Table of static permittivity, electronic permittivity, minimum optical phonon frequency and density for crystals of space group C2/c that contain oxygen

The table lists static permittivity, electronic permittivity, minimum optical phonon frequency and density for 6 crystals of space group C2/c that contain oxygen. All values were calculated with PBEsol in VASP.

| crystal | static relative permittivity | electronic relative permittivity | min. optical phonon at Γ (cm⁻¹) | density (g/cm³) |
|---|---|---|---|---|
| Al2O3 | 7 | 2.72 | 189.66 | 2.89 |
| CsLuC2O6 | 8 | 2.85 | 32.18 | 4.71 |
| YTaO4 | 19 | 4.74 | 116.85 | 7.64 |
| YNbO4 | 20 | 4.92 | 135.14 | 5.64 |
| Li2HfO3 | 24 | 3.99 | 95.91 | 6.80 |
| BiO2 | 30 | 7.51 | 52.08 | 9.45 |

For BiO2, the density is 9.45 g/cm³. No other crystal in the table reaches this value. At the other end, Al2O3 has the lowest density, 2.89 g/cm³. Crystals with a higher electronic permittivity mostly have a higher density as well. Compare YNbO4 with YTaO4. The electronic permittivity is 4.92 for YNbO4 and 4.74 for YTaO4, so it is higher for YNbO4. The density is 5.64 g/cm³ for YNbO4 and 7.64 g/cm³ for YTaO4, which is lower for YNbO4.